Calculated with SCAN in VASP, the effective hole mass, mean nearest-neighbour distance and band gap of 10 crystals of space group Amm2 are collected in the table below.

```json
[
  {"crystal": "MgZn3O4", "hole mass (mₑ)": 0.720, "mean nearest-neighbour distance (Å)": 1.94, "band gap (eV)": 1.7},
  {"crystal": "CaTiO3", "hole mass (mₑ)": 1.281, "mean nearest-neighbour distance (Å)": 1.99, "band gap (eV)": 2.6},
  {"crystal": "MgZnCd2O4", "hole mass (mₑ)": 0.523, "mean nearest-neighbour distance (Å)": 2.01, "band gap (eV)": 0.9},
  {"crystal": "MgCd3O4", "hole mass (mₑ)": 0.441, "mean nearest-neighbour distance (Å)": 2.07, "band gap (eV)": 0.7},
  {"crystal": "KScZr2O6", "hole mass (mₑ)": 1.800, "mean nearest-neighbour distance (Å)": 2.09, "band gap (eV)": 3.9},
  {"crystal": "BaZr2SnO6", "hole mass (mₑ)": 2.743, "mean nearest-neighbour distance (Å)": 2.13, "band gap (eV)": 3.6},
  {"crystal": "BaZr2PbO6", "hole mass (mₑ)": 1.656, "mean nearest-neighbour distance (Å)": 2.17, "band gap (eV)": 4.0},
  {"crystal": "KLaHf2O6", "hole mass (mₑ)": 1.364, "mean nearest-neighbour distance (Å)": 2.18, "band gap (eV)": 4.1},
  {"crystal": "KLaZr2O6", "hole mass (mₑ)": 1.423, "mean nearest-neighbour distance (Å)": 2.19, "band gap (eV)": 3.8},
  {"crystal": "Ag2PtI3Br", "hole mass (mₑ)": 0.992, "mean nearest-neighbour distance (Å)": 2.68, "band gap (eV)": 0.4}
]
```

The largest band gap in the table belongs to KLaHf2O6 (4.1 eV), the smallest to Ag2PtI3Br (0.4 eV). Taken over the whole table, a larger band gap is mostly found together with a larger effective hole mass. With an effective hole mass of 2.743 mₑ, BaZr2SnO6 exceeds KLaHf2O6 (1.364 mₑ) in this respect, yet the band gap of BaZr2SnO6, 3.6 eV, is smaller than that of KLaHf2O6, 4.1 eV. A further case runs counter to this pattern. Of the two, Ag2PtI3Br has the larger effective hole mass (0.992 mₑ, against 0.523 mₑ for MgZnCd2O4), and still its band gap is smaller, with 0.4 eV compared with 0.9 eV. Of the entries, 3 contain magnesium, and their mean band gap is 1.1 eV, compared with 3.2 eV for the remaining crystals. Whether every one of these crystals can actually be made is not something these calculations can show. Some of them exist only on paper.